The following Young's modulus, lattice parameter c and minimum optical phonon frequency values were obtained from CP2K 2026.2 calculations with optB88-vdW. The set comprised 7 crystals of the CdI2 type.

```
crystal,Young's modulus (GPa),c (Å),min. optical phonon at Γ (cm⁻¹)
LiAu2,62.9,6.9055,33
SiO2,144.2,4.3831,527
SiS2,80.2,5.8057,229
HfS2,65.7,5.7764,148
SiSe2,60.6,6.1921,125
SnSe2,42.9,6.1136,117
HfTe2,45.5,6.8576,94
```

The highest Young's modulus in the table belonged to SiO2, at 144.2 GPa, and the lowest to SnSe2, at 42.9 GPa. In most cases, the crystals with the higher Young's modulus also showed the higher minimum optical phonon frequency. Against the tendency, LiAu2 shows a higher Young's modulus than SnSe2 (62.9 GPa vs. 42.9 GPa), while its minimum optical phonon frequency is lower (33 cm⁻¹ vs. 117 cm⁻¹). Of the entries, 3 contain silicon. Their mean Young's modulus was 95.0 GPa, against 54.2 GPa for the others. The Young's modulus decreased at every step down the group: SiO2 144.2 GPa, SiS2 80.2 GPa, SiSe2 60.6 GPa.